The table below lists gap between filled and empty levels and outward shift of the neighbours for 9 point defects in crystals that contain cadmium, calculated with PBEsol in VASP.

| crystal | crystal structure | defect | gap between filled and empty levels (eV) | mean outward shift of neighbours (Å) |
|---|---|---|---|---|
| CdPbTe2 | Cm | Cd vacancy (site 3 of 3), cell of 23 atoms | 0.0 | 0.0 |
| Sr5CdO6 | Pmmm | Sr vacancy (site 1 of 3), cell of 23 atoms | 0.0 | 0.2 |
| MgZn2Cd3O6 | P3m1 | Zn-on-Cd antisite (site 3 of 3), cell of 48 atoms | 0.1 | -0.2 |
| Cd3HgSe4 | P-43m | Cd-on-Hg antisite, cell of 32 atoms | 0.2 | 0.0 |
| Cd3Te2Se | P3m1 | Te-on-Se antisite (site 2 of 2), cell of 36 atoms | 0.4 | 0.1 |
| ZnCd2HgS4 | P3m1 | Hg-on-Cd antisite (site 2 of 2), cell of 32 atoms | 0.4 | 0.0 |
| ZnCd3Te4 | P-43m | Te vacancy, cell of 31 atoms | 1.3 | -0.4 |
| Mg2ZnCdO4 | P3m1 | Mg-on-Cd antisite, cell of 32 atoms | 1.3 | -0.2 |
| CdZnS2 | P-4m2 | Cd-on-Zn antisite, cell of 32 atoms | 1.4 | 0.2 |

Sorting by outward shift of the neighbours does not bring the gaps between filled and empty levels into any recognisable order.